The table lists the formation energy, volume per atom and density of states near the Fermi level of 12 crystals of space group Imma, calculated with PBE in VASP. The mean atomic mass column is derived from the formula, not from the calculations.

| crystal | formation energy (eV/atom) | volume per atom (Å³) | mean atomic mass (u) | DOS within 0.2 eV of the Fermi level (states/eV per atom) |
|---|---|---|---|---|
| TiVMn | -0.24 | 13.7 | 51.25 | 0.63 |
| TiMo | -0.12 | 16.1 | 71.91 | 1.25 |
| ScFePd | -0.44 | 16.1 | 69.07 | 0.91 |
| ZrTiMn | -0.15 | 16.5 | 64.68 | 0.95 |
| HfVW | -0.11 | 17.3 | 137.76 | 1.24 |
| LaMnCo | 0.04 | 17.3 | 84.26 | 0.88 |
| GdFePt | -0.62 | 17.9 | 136.06 | 0.85 |
| LaAlRu | -0.44 | 20.2 | 88.99 | 0.67 |
| YZnSn | -0.43 | 22.5 | 91.00 | 0.59 |
| YZnPb | -0.25 | 24.5 | 120.50 | 0.72 |
| SrAg2 | -0.31 | 26.3 | 101.12 | 0.37 |
| In2PTe | -0.04 | 28.4 | 97.05 | 0.24 |

In general, the volume per atom is smaller where the density of states near the Fermi level is higher. Compared with TiVMn, HfVW goes against the tendency. Its density of states near the Fermi level is higher (1.24 states/eV per atom against 0.63 states/eV per atom), but its volume per atom is larger (17.3 Å³ against 13.7 Å³).